Results for crystals that contain oxygen: minimum direct gap and mean nearest-neighbour distance

This table holds minimum direct gap and mean nearest-neighbour distance of 10 crystals that contain oxygen, each computed with HSE06 using the unnamed plane-wave code.

| crystal | structure | minimum direct gap (eV) | mean nearest-neighbour distance (Å) |
|---|---|---|---|
| AlAgO2 | P6_3/mmc | 4.180 | 1.9658 |
| ScNbO4 | P2/c | 5.227 | 1.9349 |
| Ba2GaIn3O8 | P3 | 3.183 | 2.0752 |
| Ti3SnO8 | Immm | 3.436 | 1.9531 |
| GeSnO4 | I4_1md | 3.149 | 1.9019 |
| SrNiO3 | P6_3mc | 3.377 | 1.9969 |
| ZnGeO3 | R-3 | 4.631 | 1.8939 |
| ZnSnO3 | R-3 | 3.498 | 2.0328 |
| ScGaO3 | Pmn2_1 | 4.777 | 1.9452 |
| WO3 | P6/mmm | 2.559 | 1.8927 |

In this set, the mean nearest-neighbour distance does not follow the minimum direct gap in any clear way. The minimum direct gap is largest for ScNbO4 and smallest for WO3, at 5.227 eV and 2.559 eV.